We calculated the band gap, Poisson's ratio and transverse speed of sound of 10 crystals of space group P-43m with r2SCAN, running the calculations in GPAW. The table gathers the results.

```
crystal	band gap (eV)	Poisson's ratio	transverse speed of sound (km/s)
Si7C	0.000	0.208	5.715
GaIn3As4	0.217	0.275	2.432
Ga4SbAs3	0.478	0.239	2.841
Si7Ge	0.597	0.212	4.953
AlGa3Sb4	0.742	0.241	2.572
Al4SbP3	0.930	0.259	3.914
Si3C5	1.708	0.147	8.434
Al3InP4	2.066	0.272	3.882
Li3SbS4	3.131	0.243	1.762
Mg4Se3S	3.404	0.342	2.478
```

Of all the crystals listed, Mg4Se3S has the highest Poisson's ratio and Si3C5 the lowest Poisson's ratio, with 0.342 and 0.147. There is a tendency here, though not a strict law. A higher transverse speed of sound generally goes with a lower Poisson's ratio. Not every pair follows this rule. Al4SbP3 has a higher transverse speed of sound than Ga4SbAs3 (3.914 km/s against 2.841 km/s), yet its Poisson's ratio is higher: 0.259 against 0.239. A second case worth looking at involves Al3InP4 and AlGa3Sb4. Here Al3InP4 has the higher transverse speed of sound, with 3.882 km/s against 2.572 km/s for AlGa3Sb4. Its Poisson's ratio, however, is higher, at 0.272 compared with 0.241 for AlGa3Sb4.